## Density and volume per atom for crystals of space group Cm

Calculated values of density and volume per atom are reported here for 6 crystals of space group Cm. They were obtained with UPET at the PET-MAD-S 1.6+D3(BJ) level. We note that the mean atomic mass follows from the composition and was not computed.

| crystal | mean atomic mass (u) | density (g/cm³) | volume per atom (Å³) |
|---|---|---|---|
| Bi3SbTe3S3 | 122.77 | 6.762 | 30.147 |
| Cd3Te2S | 104.08 | 5.560 | 31.088 |
| Ga3Te2Se | 90.56 | 5.235 | 28.726 |
| Cd5HgS6 | 79.58 | 5.261 | 25.118 |
| AlGaIn2As4 | 78.25 | 5.176 | 25.103 |
| NbVO5 | 31.98 | 4.077 | 13.025 |

On the whole, the mean atomic mass tends to be higher where the volume per atom is larger. Cd3Te2S and Bi3SbTe3S3 provide a counterexample. The volume per atom of Cd3Te2S is larger (31.088 Å³ against 30.147 Å³), but the mean atomic mass of Cd3Te2S is lower (104.08 u against 122.77 u).

A mean volume per atom of 29.987 Å³ is found for the 3 crystals that contain tellurium, and a mean of 21.082 Å³ for all others. Cd3Te2S shows the largest volume per atom of all entries, 31.088 Å³. At the other end of the range lies NbVO5, with 13.025 Å³.